### Calculated defect formation energy and density of states near the Fermi level of cobalt vacancies

We calculated the defect formation energy and density of states near the Fermi level of 11 cobalt vacancies with PBE in GPAW and list the results below.

| crystal | crystal structure | defect | defect formation energy (eV) | DOS within 0.4 eV of the Fermi level (states/eV per atom) |
|---|---|---|---|---|
| Al5Co4Ni | P4/m | Co vacancy, cell of 29 atoms | 0.804 | 0.5 |
| Al2CoRh | P4/mmm | Co vacancy, cell of 31 atoms | 1.003 | 0.3 |
| Fe2Co2NiPt | P4mm | Co vacancy (13-fold site), cell of 23 atoms | 1.052 | 0.9 |
| Al5Co | P2/m | Co vacancy, +2% biaxial strain in the (001) plane, cell of 23 atoms | 1.528 | 0.5 |
| Co2Ir | Immm | Co vacancy, +4.5% biaxial strain in the (010) plane, cell of 23 atoms | 1.614 | 1.6 |
| YGa5Co | P4/mmm | Co vacancy, cell of 27 atoms | 1.665 | 0.4 |
| CoAgAs4 | P2_1/c | Co vacancy, cell of 23 atoms | 1.758 | 0.4 |
| ScTiCo4 | F-43m | Co vacancy, cell of 23 atoms | 1.913 | 1.3 |
| Co3NiSi8 | Cmmm | Co vacancy (site 1 of 2), cell of 23 atoms | 2.732 | 0.3 |
| Nb4CoP | P4/mcc | Co vacancy, cell of 23 atoms | 2.754 | 1.0 |
| CoNiSi4 | I4_1/amd | Co vacancy, cell of 23 atoms | 2.894 | 0.3 |

Ranked by defect formation energy, the crystals show no orderly sequence in density of states near the Fermi level. The Co vacancy in Co3NiSi8 and the Co vacancy in Nb4CoP are almost alike in defect formation energy, at 2.732 eV and 2.754 eV, while their values of density of states near the Fermi level, 0.3 states/eV per atom and 1.0 states/eV per atom, are well apart.

The defects are neutral, and their energies refer to atoms exchanged with the pure elements.